# Bulk modulus, lattice parameter a, Poisson's ratio and elastic constant C44 of crystals of space group P-6m2 that contain nitrogen

We calculated the bulk modulus, lattice parameter a, Poisson's ratio and elastic constant C44 of 10 crystals of space group P-6m2 that contain nitrogen with MACE-MPA-0. The calculations used MACE. The table gives the results.

<table>
<tr><th>crystal</th><th>bulk modulus (GPa)</th><th>a (Å)</th><th>Poisson's ratio</th><th>C44 (GPa)</th></tr>
<tr><td>VCrMo2N4</td><td>381.43</td><td>2.78</td><td>0.29</td><td>166.8</td></tr>
<tr><td>VRuN2</td><td>329.84</td><td>2.81</td><td>0.35</td><td>94.5</td></tr>
<tr><td>NbCrMo2N4</td><td>388.28</td><td>2.84</td><td>0.30</td><td>140.9</td></tr>
<tr><td>TaCrMo2N4</td><td>369.99</td><td>2.86</td><td>0.31</td><td>130.6</td></tr>
<tr><td>TaVN2</td><td>255.76</td><td>2.91</td><td>0.32</td><td>57.0</td></tr>
<tr><td>Nb2VCN2</td><td>285.59</td><td>2.91</td><td>0.34</td><td>68.7</td></tr>
<tr><td>TiNb2N3</td><td>346.83</td><td>2.94</td><td>0.32</td><td>82.3</td></tr>
<tr><td>ZrHfW2N4</td><td>223.79</td><td>2.96</td><td>0.31</td><td>78.0</td></tr>
<tr><td>ZrHf7N8</td><td>265.13</td><td>3.16</td><td>0.26</td><td>125.7</td></tr>
<tr><td>YAlN2</td><td>131.29</td><td>3.74</td><td>0.31</td><td>107.6</td></tr>
</table>

The highest bulk modulus in the table belongs to NbCrMo2N4 (388.28 GPa). The lowest bulk modulus belongs to YAlN2 (131.29 GPa). In most cases, a larger lattice parameter a goes with a lower bulk modulus. TaCrMo2N4 and VRuN2 go against this trend. The lattice parameter a of TaCrMo2N4 is larger (2.86 Å against 2.81 Å). Yet its bulk modulus is higher: 369.99 GPa against 329.84 GPa. The lattice parameter a of TiNb2N3 (2.94 Å) is close to that of ZrHfW2N4 (2.96 Å). The bulk modulus, however, is 346.83 GPa for TiNb2N3 and 223.79 GPa for ZrHfW2N4. For the 3 crystals that contain molybdenum, the bulk modulus averages 379.90 GPa. The remaining crystals average 262.60 GPa. Calculations of this kind cannot confirm that each crystal can be made. Some of them exist only on paper.